The table below lists the distance to the site's neighbours and maximum gap near the Fermi level of 18 point defects in crystals that contain selenium. I calculated all values with rev-vdW-DF2 in VASP 6.6.1.

```
crystal	crystal structure	defect	mean distance to neighbours (Å)	max. gap near the Fermi level (eV)
Ge2SeS	Pmn2_1	12.5% As	2.57	0.79
WMoTeSe3	P3m1	As-doped, cell of 24 atoms	2.57	0.68
WSeS	Pm	12.5% Cl	2.54	0.67
HgSe	P3_221	S-doped, cell of 24 atoms	2.45	0.64
WMoSeS3	R3m	Br-doped, −1.5% biaxial strain in the (0001) plane, cell of 24 atoms	2.65	0.55
W2SeS3	P3m1	12.5% Ta	2.50	0.55
Sn2SeS3	Cm	16.7% Cl	2.80	0.54
GeSnSeS	Pmn2_1	12.5% Sb	2.94	0.51
WMoTe3Se	P3m1	Br-doped, cell of 24 atoms	2.66	0.47
WMoSe3S	P3m1	As-doped, cell of 24 atoms	2.54	0.46
ZrSnSe2S2	P3m1	12.5% Cl	2.70	0.43
Mo4Te6SeS	Pm	8.33% Sb	2.74	0.35
W4Se5S3	P3m1	Cl-doped, cell of 36 atoms	2.51	0.35
Mo4Se5S3	P3m1	W-doped, cell of 36 atoms	2.48	0.31
Mo2Te3Se	P3m1	P-doped, cell of 24 atoms	2.43	0.30
Hf2Se3S	P3m1	Zr-doped, cell of 24 atoms	2.69	0.30
WMo2Se2S4	P3m1	Br-doped, cell of 36 atoms	2.63	0.24
MoSeS	P-3m1	Sb-doped, cell of 36 atoms	2.77	0.20
```

As far as this table goes, the distance to the site's neighbours does not follow the maximum gap near the Fermi level in any recognisable way. The maximum gap near the Fermi level ranges from 0.20 eV for Sb-doped MoSeS to 0.79 eV for Ge2SeS with 12.5% As.